### Calculated change in volume per atom and density of states near the Fermi level of point defects in crystals that contain arsenic

The 12 point defects in crystals that contain arsenic in the table below were calculated with r2SCAN in VASP 6.6.1, and for each we give the change in volume per atom and density of states near the Fermi level.

```json
[
  {"crystal": "CaFe2As2", "crystal structure": "I4/mmm", "defect": "25% Ru", "change in volume (%)": 3.12, "DOS within 0.4 eV of the Fermi level (states/eV per atom)": 0.5},
  {"crystal": "In3AsP2", "crystal structure": "I4/mmm", "defect": "16.7% Pb", "change in volume (%)": 2.43, "DOS within 0.4 eV of the Fermi level (states/eV per atom)": 0.5},
  {"crystal": "PdAs2", "crystal structure": "Pa-3", "defect": "Sn-doped, cell of 24 atoms", "change in volume (%)": 1.81, "DOS within 0.4 eV of the Fermi level (states/eV per atom)": 0.3},
  {"crystal": "Ga6AsP2N3", "crystal structure": "P3m1", "defect": "16.7% Mg", "change in volume (%)": 0.84, "DOS within 0.4 eV of the Fermi level (states/eV per atom)": 0.1},
  {"crystal": "NbSiAs", "crystal structure": "P4/nmm", "defect": "Ge-doped, cell of 24 atoms", "change in volume (%)": 0.61, "DOS within 0.4 eV of the Fermi level (states/eV per atom)": 0.2},
  {"crystal": "TiAlAs", "crystal structure": "Fdd2", "defect": "Ta-doped, +2.4% biaxial strain in the (001) plane, cell of 24 atoms", "change in volume (%)": -0.01, "DOS within 0.4 eV of the Fermi level (states/eV per atom)": 0.3},
  {"crystal": "Ga4As3N", "crystal structure": "Cm", "defect": "8.33% Ge", "change in volume (%)": -0.04, "DOS within 0.4 eV of the Fermi level (states/eV per atom)": 0.1},
  {"crystal": "CdPd5As", "crystal structure": "P4/mmm", "defect": "20% Zn", "change in volume (%)": -0.29, "DOS within 0.4 eV of the Fermi level (states/eV per atom)": 0.3},
  {"crystal": "Al3Ga3As2PN3", "crystal structure": "P31m", "defect": "Zn-doped, cell of 36 atoms", "change in volume (%)": -0.53, "DOS within 0.4 eV of the Fermi level (states/eV per atom)": 0.1},
  {"crystal": "YCuAs2", "crystal structure": "P4/nmm", "defect": "P-doped, cell of 32 atoms", "change in volume (%)": -0.64, "DOS within 0.4 eV of the Fermi level (states/eV per atom)": 0.2},
  {"crystal": "Hf2SiAs3", "crystal structure": "P-4m2", "defect": "P-doped, cell of 24 atoms", "change in volume (%)": -0.98, "DOS within 0.4 eV of the Fermi level (states/eV per atom)": 0.3},
  {"crystal": "Ti2GaAs3", "crystal structure": "P-6m2", "defect": "P-doped, cell of 24 atoms", "change in volume (%)": -5.72, "DOS within 0.4 eV of the Fermi level (states/eV per atom)": 0.6}
]
```

Knowing the density of states near the Fermi level of a crystal in this set says little about its change in volume per atom. The change in volume per atom is largest for CaFe2As2 with 25% Ru (3.12 %) and smallest for P-doped Ti2GaAs3 (-5.72 %).